Calculations with PET-OMAD-S, performed in UPET, provide the volume per atom and density of the 13 crystals of two elements tabulated below. The mean atomic mass comes straight from the formula. It is not an output of the calculations.

| crystal | structure | mean atomic mass (u) | volume per atom (Å³) | density (g/cm³) |
|---|---|---|---|---|
| GaAu | P2_13 | 133.35 | 17.009 | 13.0 |
| Ba3Sn2 | P4_32_12 | 129.88 | 38.191 | 5.6 |
| ZrNb2 | P-6m2 | 92.35 | 18.921 | 8.1 |
| TiPd2 | I4/mmm | 86.90 | 14.900 | 9.7 |
| Cu7Pd | Pmm2 | 68.91 | 11.824 | 9.7 |
| Al2Ru | antifluorite | 51.68 | 16.256 | 5.3 |
| Na3Sn | I4/mmm | 46.92 | 27.399 | 2.8 |
| SrF2 | P-62m | 41.87 | 14.307 | 4.9 |
| Mg2Ge | Pnma | 40.41 | 19.817 | 3.4 |
| Ge5C7 | Cm | 37.27 | 12.331 | 5.0 |
| BeCu | CsCl type | 36.28 | 9.466 | 6.4 |
| Ti8C5 | R-3m | 34.08 | 12.061 | 4.7 |
| CaSi2 | P4_332 | 32.08 | 21.069 | 2.5 |

A rough rule holds in this set. A higher mean atomic mass tends to come with a higher density. Treat it as a tendency only. Not every pair follows the trend. For Na3Sn the mean atomic mass is 46.92 u and the density is 2.8 g/cm³. For BeCu they are 36.28 u and 6.4 g/cm³. So Na3Sn has the higher mean atomic mass, but its density is lower.

The atoms of Na3Sn are heavier than those of BeCu. Still, Na3Sn has the lower density. This is fully explained by volume. The volume per atom is 27.399 Å³ for Na3Sn and 9.466 Å³ for BeCu. For GaAu the density is 13.0 g/cm³. No crystal in the table goes above that. For CaSi2 it is 2.5 g/cm³, and none goes below.